### Calculated density and lattice parameter b for crystals of space group Pnnm that contain silicon

For 6 crystals of space group Pnnm that contain silicon, the table gives the density and lattice parameter b as calculated with PET-OMat-S using UPET. Unlike the other columns, the mean atomic mass follows directly from the formula.

```
crystal  density (g/cm³)   b (Å)  mean atomic mass (u)
SiC                3.033  5.5873                  20.0
SiGe               3.811  6.8330                  50.4
Pt2Si             14.846  7.1335                 139.4
SiN                2.744  7.2592                  21.0
SiSn               4.388  7.3612                  73.4
Al2SiO5            3.053  7.9755                  20.3
```

The lattice parameter b ranges from 5.5873 Å for SiC to 7.9755 Å for Al2SiO5. Sorting the table by mean atomic mass leaves the lattice parameter b without a clear pattern. For SiC and Al2SiO5, the mean atomic mass is close, at 20.0 u and 20.3 u. The lattice parameter b, at 5.5873 Å and 7.9755 Å, is not.